# Notes on substitution energy and change in volume per atom in point defects in crystals that contain tungsten

For each of 10 point defects in crystals that contain tungsten, the substitution energy and change in volume per atom were calculated with LDA, using SIESTA 5.4.2, and are entered in the table.

| crystal | crystal structure | defect | substitution energy (eV) | change in volume (%) |
|---|---|---|---|---|
| WO3 | Pmmn | Ta-doped, −1% biaxial strain in the (100) plane, cell of 32 atoms | -0.7 | 0.71 |
| NbWSe4 | P-6m2 | V-doped, cell of 24 atoms | -0.5 | -0.34 |
| WMoSe2S2 | P-6m2 | Sc-doped, cell of 24 atoms | 0.1 | 1.57 |
| W2TeSe2S | P3m1 | Br-doped, cell of 24 atoms | 0.8 | 0.10 |
| VW2MoS8 | Pmm2 | Re-doped, cell of 24 atoms | 1.0 | -1.77 |
| W2Te3Se | P3m1 | Sb-doped, cell of 24 atoms | 1.1 | -0.78 |
| W3MoTe4Se4 | Pmm2 | Bi-doped, cell of 24 atoms | 1.6 | 0.42 |
| WMoTeS3 | P3m1 | P-doped, cell of 24 atoms | 1.7 | -0.64 |
| WS2 | P6_3/mmc | Ir-doped, cell of 24 atoms | 4.1 | 0.46 |
| MgWO4 | P2/c | S-doped, cell of 24 atoms | 4.7 | 5.77 |

Range of substitution energy: from -0.7 eV for Ta-doped WO3 up to 4.7 eV for S-doped MgWO4. Plotted against the substitution energy, the change in volume per atom would show no clear pattern for these entries. For the 5 entries that contain selenium, the mean substitution energy comes to 0.6 eV, against 2.2 eV for the others. Defects are neutral. Energies refer to atoms exchanged with the pure elements.